Table of mean nearest-neighbour distance, surface energy and work function for films that contain gold

This table holds calculated values of the mean nearest-neighbour distance, surface energy and work function for 7 films that contain gold. The calculations were done in VASP 6.6.1 at the PBEsol level.

```
crystal        crystal structure    film  mean nearest-neighbour distance (Å)  surface energy (J/m²)  work function (eV)
Cu2AuSn(001)                Cmcm   8.8 Å                                2.679                   0.94                4.63
AuPt(10-10)                 R-3m   4.1 Å                                2.688                   1.63                5.65
AuPd(11-20)                 R-3m   5.6 Å                                2.724                   1.65                5.24
AuSb2(001)                  Pa-3  13.3 Å                                2.727                   0.49                4.46
CeAuSb2(100)              P4/nmm   6.6 Å                                2.922                   0.98                3.98
LuAu(110)              CsCl type   7.4 Å                                2.941                   1.21                3.55
In2AuSn2(010)               Fmm2   7.3 Å                                3.017                   0.48                4.24
```

There is a general tendency for the mean nearest-neighbour distance to be smaller in crystals whose work function is larger. Not every pair follows this. Although AuPt(10-10) has a larger work function than Cu2AuSn(001) (5.65 eV against 4.63 eV), its mean nearest-neighbour distance is larger (2.688 Å against 2.679 Å). In2AuSn2(010) has the largest mean nearest-neighbour distance of the table, 3.017 Å. At the other end is Cu2AuSn(001), with 2.679 Å.